**Density of states near the Fermi level, formation energy and Fermi velocity of crystals of space group Imm2**

For 6 crystals of space group Imm2, we calculate the density of states near the Fermi level, formation energy and Fermi velocity with LDA, running the calculations in SIESTA 5.4.2, and collect the results in the table below. We take the mean atomic mass straight from each formula rather than from the calculations.

```
crystal  DOS within 0.2 eV of the Fermi level (states/eV per atom)  mean atomic mass (u)  formation energy (eV/atom)  mean Fermi velocity (×10⁵ m/s)
FeCoNi                                                       1.416                 57.82                       0.020                           2.237
TiNbMo2                                                      0.812                 83.17                      -0.148                           4.559
NiPtMo                                                       0.650                116.57                      -0.287                           4.342
VNiPt                                                        0.767                101.57                      -0.469                           3.728
NbNiPt                                                       0.674                115.56                      -0.530                           4.631
Nb2AsP                                                       0.175                 72.93                      -0.923                           3.307
```

FeCoNi has the highest density of states near the Fermi level in the table, 1.416 states/eV per atom, while Nb2AsP has the lowest, 0.175 states/eV per atom. Crystals with a higher density of states near the Fermi level mostly have a higher formation energy as well. The trend does not hold for VNiPt and NiPtMo. The density of states near the Fermi level of VNiPt (0.767 states/eV per atom) exceeds that of NiPtMo (0.650 states/eV per atom), while the formation energy of VNiPt (-0.469 eV/atom) is lower than the -0.287 eV/atom of NiPtMo. On average, the density of states near the Fermi level comes to 0.554 states/eV per atom for the 3 crystals that contain niobium and to 0.944 states/eV per atom for the rest.